**Computed entropy at 298 K and transverse speed of sound, crystals of space group Pnma**

Calculated entropy at 298 K and transverse speed of sound for 8 crystals of space group Pnma are tabulated here. Method: PET-OMAD-S, program: UPET 0.3.1. Unlike the other columns, the mean atomic mass needs no calculation: the formula fixes it.

```
crystal  mean atomic mass (u)  entropy at 298 K (J/(K·mol of atoms))  transverse speed of sound (km/s)
Mg2Ge                   40.41                                     32                               2.5
HfPtSi                 133.89                                     32                               2.6
HfPdSi                 104.33                                     30                               2.9
ScPdSi                  59.82                                     28                               3.2
HfNiSi                  88.42                                     28                               3.1
CaF2                    26.02                                     24                               3.0
TiNiSi                  44.88                                     22                               4.2
CoB                     34.87                                     15                               4.6
```

The entropy at 298 K grows steadily down the group: HfNiSi 28 J/(K·mol of atoms), HfPdSi 30 J/(K·mol of atoms), HfPtSi 32 J/(K·mol of atoms). Where the transverse speed of sound is higher, the entropy at 298 K is lower in most cases. Not every pair follows this. For ScPdSi the transverse speed of sound is 3.2 km/s, for CaF2 it is 3.0 km/s, yet the entropy at 298 K of ScPdSi, at 28 J/(K·mol of atoms), is higher than the 24 J/(K·mol of atoms) of CaF2. Averaged over the 3 crystals that contain hafnium, the entropy at 298 K is 30 J/(K·mol of atoms), against 24 J/(K·mol of atoms) for the remaining ones.